Worked example: lattice parameter c and density of crystals of the WC type

This exercise uses 11 crystals of the WC type. Their lattice parameter c and density come from calculations with PBE+D3(BJ) in VASP. The mean atomic mass is not a calculated result. It follows from the formula.

```json
[
  {"crystal": "BP", "c (Å)": 2.603, "mean atomic mass (u)": 21, "density (g/cm³)": 3.46},
  {"crystal": "SiC", "c (Å)": 2.552, "mean atomic mass (u)": 20, "density (g/cm³)": 3.76},
  {"crystal": "CdS", "c (Å)": 3.417, "mean atomic mass (u)": 72, "density (g/cm³)": 5.83},
  {"crystal": "CdSe", "c (Å)": 3.521, "mean atomic mass (u)": 96, "density (g/cm³)": 6.79},
  {"crystal": "GaN", "c (Å)": 2.670, "mean atomic mass (u)": 42, "density (g/cm³)": 6.88},
  {"crystal": "InN", "c (Å)": 2.929, "mean atomic mass (u)": 64, "density (g/cm³)": 8.08},
  {"crystal": "BiP", "c (Å)": 3.736, "mean atomic mass (u)": 120, "density (g/cm³)": 8.26},
  {"crystal": "GaAg", "c (Å)": 4.386, "mean atomic mass (u)": 89, "density (g/cm³)": 8.80},
  {"crystal": "InAg", "c (Å)": 4.581, "mean atomic mass (u)": 111, "density (g/cm³)": 9.14},
  {"crystal": "MoN", "c (Å)": 2.837, "mean atomic mass (u)": 55, "density (g/cm³)": 9.15},
  {"crystal": "LuTe", "c (Å)": 3.958, "mean atomic mass (u)": 151, "density (g/cm³)": 9.39}
]
```

- LuTe has the highest density in the table, 9.39 g/cm³. The lowest density belongs to BP, with 3.46 g/cm³.
- As a rule, the lattice parameter c is larger in the crystals whose density is higher. The rule is not strict.
- The trend fails for MoN and CdSe. Their density values are 9.15 g/cm³ and 6.79 g/cm³. Their lattice parameter c values are 2.837 Å and 3.521 Å. The lattice parameter c of MoN is smaller, although its density is higher.
- The tendency fails for GaN and CdS too. For GaN, the density is 6.88 g/cm³. For CdS, it is 5.83 g/cm³. So GaN has the higher density. But the lattice parameter c of GaN is 2.670 Å, and that of CdS is 3.417 Å. The lattice parameter c of GaN is therefore smaller.
- InAg and MoN are almost alike in density, with 9.14 g/cm³ and 9.15 g/cm³. In lattice parameter c they are clearly apart, with 4.581 Å and 2.837 Å.